Table of volume per atom, minimum direct gap and density for crystals of three elements

For 10 crystals of three elements, the table gives the volume per atom, minimum direct gap and density as we calculate them with r2SCAN+D4, using VASP. Unlike the other columns, the mean atomic mass follows directly from the formula.

| crystal | structure | volume per atom (Å³) | mean atomic mass (u) | minimum direct gap (eV) | density (g/cm³) |
|---|---|---|---|---|---|
| AlNO4 | I-4 | 10.671 | 17 | 7.254 | 2.723 |
| AlAsO4 | I-4 | 15.774 | 28 | 5.347 | 2.911 |
| Cs3SbBr6 | Fm-3m | 46.034 | 100 | 3.157 | 3.607 |
| AlGa2N3 | P3m1 | 10.995 | 35 | 2.843 | 5.247 |
| LiInSe2 | R-3m | 21.360 | 70 | 1.511 | 5.436 |
| AlGa2As3 | P3m1 | 22.552 | 65 | 1.318 | 4.801 |
| InAlSb2 | P-4m2 | 31.869 | 96 | 1.006 | 5.019 |
| Al2SbP | P3m1 | 24.474 | 52 | 0.730 | 3.506 |
| CdHgS2 | P-4m2 | 25.514 | 94 | 0.629 | 6.136 |
| BiSbTe3 | P2/m | 34.236 | 143 | 0.510 | 6.922 |

Sorting the rows by volume per atom shows that the mean atomic mass mostly grows along with it, so a larger volume per atom tends to mean a higher mean atomic mass. Al2SbP and LiInSe2 go against this tendency. The volume per atom of Al2SbP is larger (24.474 Å³ against 21.360 Å³), yet its mean atomic mass is lower (52 u against 70 u).